# Work function and density of states near the Fermi level for a set of films with (100) faces

This table gathers calculated values of work function and density of states near the Fermi level for 9 films with (100) faces. The calculations used LDA and were run in CP2K. The geometries used here come from earlier relaxations with PBEsol.

| crystal | crystal structure | film | work function (eV) | DOS within 0.2 eV of the Fermi level (states/eV per atom) |
|---|---|---|---|---|
| Zr3Ga2(100) | P4/mbm | 10.9 Å | 3.968 | 1.3 |
| Ti4CN(100) | I-4m2 | 4.2 Å | 3.712 | 0.8 |
| CaSi(100) | Cmcm | 6.7 Å | 3.584 | 0.8 |
| TiGe2(100) | Fddd | 5.0 Å | 4.022 | 0.7 |
| GaNi2Sb(100) | Pmn2_1 | 5.4 Å | 4.822 | 0.7 |
| TiNiSi(100) | Pnma | 12.2 Å | 4.791 | 0.6 |
| Al2Ni(100) | C2/m | 6.3 Å | 4.513 | 0.4 |
| Al2Cu(100) | C2/m | 15.9 Å | 4.284 | 0.4 |
| Si3GeC2(100) | I-4m2 | 4.9 Å | 5.028 | 0.3 |

As a general tendency, the work function is smaller in crystals whose density of states near the Fermi level is higher. Compare GaNi2Sb(100) and Al2Cu(100): the density of states near the Fermi level is higher for GaNi2Sb(100) (0.7 states/eV per atom against 0.4 states/eV per atom), while the work function of GaNi2Sb(100) is larger (4.822 eV against 4.284 eV). For the 3 crystals that contain nickel, the work function averages 4.709 eV. The other crystals average 4.100 eV.